**Maximum atomic spin moment, mean nearest-neighbour distance and density of crystals of three elements**

Calculated values of maximum atomic spin moment, mean nearest-neighbour distance and density for 6 crystals of three elements follow. Method: optB88-vdW, program: SIESTA 5.4.2. Mean atomic mass needs no calculation. The formula fixes it.

```
crystal   structure  max. spin moment of an atom (μB)  mean nearest-neighbour distance (Å)  density (g/cm³)  mean atomic mass (u)
MnPS3          C2/m                             4.234                                2.181              3.0                    36
Zr5VN6         C2/m                             1.728                                2.244              6.9                    49
Mn2PBr         P3m1                             3.609                                2.377              4.2                    55
Zr2FeNi3       R-3m                             1.275                                2.587              8.3                    69
CoNi2Sn     Heusler                             1.432                                2.589              9.2                    74
Zr2FePd3       R-3m                             2.547                                2.708              9.1                    93
```

Ranking by mean nearest-neighbour distance reproduces the ranking by mean atomic mass exactly. Of all entries, Zr2FePd3 reaches the largest mean nearest-neighbour distance (2.708 Å), while MnPS3 has the smallest (2.181 Å).